Using r2SCAN in VASP, we obtain the minimum optical phonon frequency and density of 8 crystals of space group P6_3/mmc. The table below lists the results.

\begin{tabular}{lrr}
\hline
crystal & min. optical phonon at Γ (cm⁻¹) & density (g/cm³) \\
\hline
ZrBeSi & 183 & 4.89 \\
YN & 167 & 4.98 \\
SrIn2As2 & 33 & 5.43 \\
Ir2Si & -170 & 16.72 \\
TiGe & 116 & 4.68 \\
TaSi & 72 & 8.38 \\
MnPbO3 & -77 & 8.07 \\
SrInSn & 33 & 5.62 \\
\hline
\end{tabular}

Ir2Si has the highest density in the table, 16.72 g/cm³, and TiGe has the lowest, 4.68 g/cm³. In most cases, a crystal with a higher minimum optical phonon frequency has a lower density. Compared with SrIn2As2, TaSi has a higher minimum optical phonon frequency, 72 cm⁻¹ against 33 cm⁻¹, but a density that is higher, 8.38 g/cm³ against 5.43 g/cm³. The 3 crystals that contain silicon have a mean density of 10.00 g/cm³, the others a mean of 5.76 g/cm³.

A negative value in this table stands for an imaginary frequency, and it indicates that the structure does not remain stable in this form.